### Net spin moment per atom, volume per atom and formation energy of crystals that contain indium

We calculated the net spin moment per atom, volume per atom and formation energy of 8 crystals that contain indium with PBE+U, running the calculations in VASP 6.6.1. The table gathers the results. The mean atomic mass is listed for convenience. It is taken from the formula, not from the calculations.

| crystal | structure | mean atomic mass (u) | net moment per atom (μB) | volume per atom (Å³) | formation energy (eV/atom) |
|---|---|---|---|---|---|
| InFeO3 | Cmcm | 43.7 | 0.0 | 12.2 | −1.842 |
| BaInNiF7 | C2/c | 44.4 | 0.2 | 14.6 | −3.081 |
| SrCrInO4 | Pnma | 45.5 | 0.0 | 16.3 | −2.143 |
| Sr2InFeO5 | Ima2 | 47.3 | 0.0 | 14.7 | −2.446 |
| GdIn2Ni9 | P4/mbm | 76.3 | 0.4 | 13.7 | −0.209 |
| Gd2In9Ni3 | Cmcm | 108.9 | 0.0 | 21.2 | −0.240 |
| Gd2In16Pd4Pt3 | Cmmm | 126.5 | 0.6 | 22.6 | −0.478 |
| Eu2InAu2 | P4/mbm | 162.5 | 2.9 | 27.7 | −0.695 |

A crystal with a higher mean atomic mass will, more often than not, also have a larger net spin moment per atom. The trend breaks for Gd2In9Ni3 and BaInNiF7: Gd2In9Ni3 has a higher mean atomic mass (108.9 u, against 44.4 u for BaInNiF7), but the net spin moment per atom of Gd2In9Ni3 is smaller, at 0.0 μB against 0.2 μB.